The table lists the mean nearest-neighbour distance and elastic constant C11 of 8 crystals of space group P-3m1, calculated with PBEsol in the unnamed code.

```
crystal	mean nearest-neighbour distance (Å)	C11 (GPa)
Nb2N3	1.8460	506.08
ZrTiC2	2.2384	465.84
Sc2O3	2.0920	298.62
Co2RuSi6	2.2875	261.96
InCu2Au	2.6614	121.34
In3Cu2	2.7118	100.32
MgCdTe2	2.9803	71.71
Bi2Se3	2.8892	71.35
```

In general, a higher elastic constant C11 goes with a smaller mean nearest-neighbour distance in this table, although the relation does not hold for every pair. One deviation is found for ZrTiC2 and Sc2O3. The elastic constant C11 is 465.84 GPa for ZrTiC2 and 298.62 GPa for Sc2O3, while the mean nearest-neighbour distance is 2.2384 Å and 2.0920 Å, so the mean nearest-neighbour distance of ZrTiC2 is larger despite its higher elastic constant C11.